Below are band gap and maximum atomic spin moment of 8 crystals of space group R-3c, calculated with r2SCAN+rVV10 using VASP. The structures were relaxed with r2SCAN beforehand.

| crystal | band gap (eV) | max. spin moment of an atom (μB) |
|---|---|---|
| LaCrO3 | 2.41 | 2.74 |
| Cr2O3 | 2.48 | 2.79 |
| LaCrS3 | 0.72 | 2.94 |
| LaCrSe3 | 0.22 | 3.11 |
| FeCO3 | 0.00 | 3.66 |
| FeBO3 | 1.67 | 4.11 |
| Fe2O3 | 0.28 | 4.18 |
| MnCO3 | 3.38 | 4.56 |

At 3.38 eV, the band gap of MnCO3 is the largest here. The band gap of FeCO3, 0.00 eV, is the smallest. Here the band gap and the maximum atomic spin moment look unrelated. In the series LaCrO3 2.41 eV, LaCrS3 0.72 eV, LaCrSe3 0.22 eV, the band gap decreases with every step down the group.